Minimum direct gaps of crystals that contain selenium

Calculations with PBEsol in GPAW 26.7.0 give the minimum direct gaps of the 9 crystals that contain selenium listed in the table below. The structures used here are not relaxed with the present method but had been relaxed earlier with r2SCAN. The mean atomic mass in the table is not a result of the calculations. It follows directly from the formula.

| crystal | structure | mean atomic mass (u) | minimum direct gap (eV) |
|---|---|---|---|
| BeCd2SeS2 | P3m1 | 62.82 | 0.81 |
| BaZrSe3 | Pnma | 93.09 | 0.26 |
| AlCuSeS | Pmm2 | 50.39 | 0.93 |
| LiNbSe3 | R3c | 67.35 | 0.81 |
| MgZnSe2 | R3m | 61.91 | 1.53 |
| ZnBeSe2 | Pmn2_1 | 58.08 | 2.23 |
| Cd3TeSeS | Imm2 | 95.98 | 0.42 |
| ZnCd3HgTe4Se | C222 | 119.26 | 0.25 |
| Cd7Te5SeS | Cm | 109.71 | 0.36 |

The largest minimum direct gap in the table belongs to ZnBeSe2 (2.23 eV), the smallest to ZnCd3HgTe4Se (0.25 eV). As a broad tendency, the crystals with the larger minimum direct gap are those with the lower mean atomic mass, but the tendency admits exceptions. The tendency does not hold for MgZnSe2 and AlCuSeS. Here the crystal with the larger minimum direct gap, MgZnSe2 (1.53 eV against 0.93 eV), has the higher mean atomic mass: 61.91 u against 50.39 u.